**Table of band gap and formation energy for crystals that contain zinc**

r2SCAN calculations in GPAW give the band gap and formation energy of the 8 crystals that contain zinc listed here.

| crystal | structure | band gap (eV) | formation energy (eV/atom) |
|---|---|---|---|
| HfZn2SiO6 | P2_1/c | 4.058 | -2.5136 |
| ZnS | zinc blende | 2.732 | -1.0093 |
| Mg3Zn3Te5Se | P3m1 | 1.456 | -0.8167 |
| ZnGeN2 | R-3m | 1.228 | 0.1004 |
| LaZn2 | P6/mmm | 0.000 | -0.3694 |
| TiZnPt2 | Heusler | 0.000 | -0.8106 |
| ZnCdTe2 | R-3m | 0.000 | -0.2993 |
| ZnPtGe2 | P-3m1 | 0.000 | -0.1843 |

As a rule, where the band gap is larger, the formation energy is lower. ZnGeN2 and LaZn2 run against this: ZnGeN2 has the larger band gap (1.228 eV against 0.000 eV), yet its formation energy is higher (0.1004 eV/atom against -0.3694 eV/atom).